### Surface energy and mean nearest-neighbour distance of films that contain phosphorus

Values for surface energy and mean nearest-neighbour distance of 12 films that contain phosphorus come from PET-OMat-S calculations run in UPET.

```
crystal,crystal structure,film,surface energy (J/m²),mean nearest-neighbour distance (Å)
B3P2N(100),Imm2,4.5 Å,1.4,1.66
Al2Ga3P4N(11-20),R3m,3.7 Å,0.5,2.17
Hf2PN(11-20),R-3m,6.8 Å,1.6,2.28
WP2(010),Cmc2_1,11.1 Å,1.2,2.28
Al2Ga3As3P2(100),Imm2,4.0 Å,0.5,2.36
GaAlP2(100),P-4m2,13.6 Å,0.8,2.36
In2CuPS2(100),I-4m2,4.0 Å,0.4,2.38
AlGaIn2P4(11-20),P3m1,10.1 Å,0.5,2.43
AlInSbP(11-20),R3m,10.7 Å,0.5,2.49
HfMoP2(010),Imm2,6.8 Å,1.9,2.50
Ta2AsP(010),Imm2,6.7 Å,2.4,2.52
InP(001),rock salt,8.2 Å,0.3,2.70
```

Ta2AsP(010) tops the table in surface energy with 2.4 J/m², while InP(001) sits at the bottom with 0.3 J/m². The mean nearest-neighbour distance says little about the surface energy here. The 4 crystals that contain indium have a mean surface energy of 0.4 J/m², the others 1.3 J/m². AlInSbP(11-20) and HfMoP2(010) have nearly the same mean nearest-neighbour distance (2.49 Å, 2.50 Å) but clearly different surface energy: 0.5 J/m² vs 1.9 J/m².